We run UPET with PET-OMat-S on 8 crystals of space group P-6m2 and report their calculated elastic constant C11, maximum zone-centre phonon frequency without LO shift and elastic constant C33 in the table.

```
crystal     C11 (GPa)  max. phonon at Γ, no LO shift (cm⁻¹)  C33 (GPa)
HfNbAl3C4      394.05                                   819     325.61
ScAl3C3        233.88                                   705     252.24
TaNb4C5        416.04                                   635     570.49
YGaN2          171.19                                   599     222.27
Ni7Si4         309.10                                   426     284.89
Ni2Ru2SiGe     340.84                                   351     313.80
TiAl2Ag        166.06                                   318     179.02
InPd4Bi        163.62                                   172     191.82
```

- The maximum zone-centre phonon frequency without LO shift reaches its maximum for HfNbAl3C4 (819 cm⁻¹) and its minimum for InPd4Bi (172 cm⁻¹).
- Where the elastic constant C11 is higher, the maximum zone-centre phonon frequency without LO shift is usually higher too.
- One exception involves Ni2Ru2SiGe and ScAl3C3. The elastic constant C11 of Ni2Ru2SiGe is higher (340.84 GPa against 233.88 GPa), but its maximum zone-centre phonon frequency without LO shift is lower (351 cm⁻¹ against 705 cm⁻¹).